**Minimum direct gap, effective electron mass, formation energy and mean nearest-neighbour distance of crystals of four elements**

Listed below are the minimum direct gap, effective electron mass, formation energy and mean nearest-neighbour distance of 13 crystals of four elements, as calculated with r2SCAN in the unnamed plane-wave code.

```
crystal      structure  minimum direct gap (eV)  electron mass (mₑ)  formation energy (eV/atom)  mean nearest-neighbour distance (Å)
Zn2Cd3Te3S2        R3m                      0.4               0.117                     -0.6117                                 2.57
Mg2PbTe2Se          Cm                      1.8               0.587                     -0.8814                                 2.73
MgCd5SeS5         P31m                      1.8               0.175                     -0.9488                                 2.52
Mg2ZnCdS4           Pm                      2.8               0.246                     -1.2780                                 2.40
MgZn2Cd3O6        P3m1                      0.5               0.156                     -1.5619                                 2.03
ScZn3InO6          R3m                      1.8               0.260                     -2.1225                                 1.99
Li2NbSbO6         P4/m                      3.1               0.376                     -2.1902                                 2.04
HfCd2SnO6           R3                      2.6               0.288                     -2.2008                                 2.08
LaGa2BiO6        I-42m                      3.1               0.369                     -2.2696                                 2.07
Ba2CaSn3O9       P-3m1                      2.1               0.212                     -2.4135                                 2.21
La4CdS6O        P6_3mc                      2.8               6.732                     -2.4349                                 2.59
ZrHfGe2O8         C2/m                      2.7               1.010                     -2.5183                                 1.93
SrHfGa2O6         Imm2                      3.8               0.501                     -2.7068                                 2.00
```

In most cases, the crystal with the higher formation energy has the smaller minimum direct gap. Mg2ZnCdS4 and Ba2CaSn3O9 go against this tendency. With a formation energy of -1.2780 eV/atom, Mg2ZnCdS4 is above Ba2CaSn3O9 (-2.4135 eV/atom), while the minimum direct gap of Mg2ZnCdS4, 2.8 eV, is larger than that of Ba2CaSn3O9, 2.1 eV. SrHfGa2O6 has the largest minimum direct gap of all entries (3.8 eV), while Zn2Cd3Te3S2 has the smallest (0.4 eV). If you take only the 4 crystals that contain zinc, the mean minimum direct gap is 1.4 eV, compared with 2.6 eV for the rest.